The table below lists the work function and mean nearest-neighbour distance of 8 films with (0001) faces, all of which were calculated with PBE+D3(BJ) in CP2K 2026.2.

\begin{tabular}{lrrrr}
\hline
crystal & crystal structure & film & work function (eV) & mean nearest-neighbour distance (Å) \\
\hline
Te(0001) & P3\_121 & 8.0 Å & 5.070 & 3.0324 \\
La2Al3In3(0001) & – & 9 Å, In at the surface & 3.708 & 2.9639 \\
BaSn3(0001) & P6\_3/mmc & 8.1 Å & 3.520 & 3.2486 \\
LaAl3(0001) & – & 9 Å, Al at the surface & 3.251 & 2.8588 \\
Na(0001) & – & 8 Å, Na at the surface & 2.503 & 3.6387 \\
Rb(0001) & – & 8 Å, Rb at the surface & 2.381 & 4.6749 \\
K(0001) & – & 8 Å, K at the surface & 2.378 & 4.6749 \\
Cs(0001) & – & 8 Å, Cs at the surface & 2.126 & 4.6749 \\
\hline
\end{tabular}

Looking across the table, the mean nearest-neighbour distance and the work function mostly move in opposite directions, so that a larger mean nearest-neighbour distance usually comes with a smaller work function. The comparison between Te(0001) and LaAl3(0001) runs the other way. Although the mean nearest-neighbour distance of Te(0001) is larger, at 3.0324 Å against 2.8588 Å, its work function is larger, at 5.070 eV against 3.251 eV. Of all the entries, Te(0001) shows the largest work function, namely 5.070 eV, and Cs(0001) the smallest, namely 2.126 eV.